The table lists volume per atom and effective electron mass for 8 crystals of space group C2/m, calculated with r2SCAN in the unnamed code.

| crystal | volume per atom (Å³) | electron mass (mₑ) |
|---|---|---|
| ScGa4In3O12 | 11.39 | 0.3 |
| HfSiGe2O8 | 9.65 | 0.4 |
| TlAu7O4 | 19.01 | 0.4 |
| Zn2Cd2SiGeS8 | 19.88 | 0.3 |
| Ti3GeO8 | 10.14 | 0.8 |
| LiAu7O4 | 16.88 | 1.5 |
| Y2C3N6 | 12.75 | 0.8 |
| TlCu7O4 | 14.42 | 0.2 |

Among these crystals, Zn2Cd2SiGeS8 has the largest volume per atom, 19.88 Å³, and HfSiGe2O8 has the smallest, 9.65 Å³. No clear connection between effective electron mass and volume per atom can be seen among these crystals.

Whether every crystal considered here can be made is not something these calculations can establish, and some exist only on paper.